### Density of states near the Fermi level and Fermi velocity, computed for crystals that contain copper

For 6 crystals that contain copper, this entry gives density of states near the Fermi level and Fermi velocity as obtained from WC calculations in Elk 10.4.9. The crystal structures had been relaxed with PBE before these calculations. Being fixed by the formula, the mean atomic mass is listed for reference and was not calculated.

```
crystal   structure  mean atomic mass (u)  DOS within 0.2 eV of the Fermi level (states/eV per atom)  mean Fermi velocity (×10⁵ m/s)
Li2CuGe       F-43m                  37.5                                                        0.3                            9.10
Cu3Ge    Cu3Au type                  65.8                                                        0.3                            9.53
AlCu         P4/mmm                  45.3                                                        0.3                            9.64
CuRu         P4/mmm                  82.3                                                        1.4                            3.61
CuPd3          Pmmm                  95.7                                                        1.4                            2.28
Ni3Cu          Pmmm                  59.9                                                        1.5                            1.93
```

A higher Fermi velocity goes, on the whole, with a lower density of states near the Fermi level. The Fermi velocity ranges from 1.93 ×10⁵ m/s for Ni3Cu to 9.64 ×10⁵ m/s for AlCu.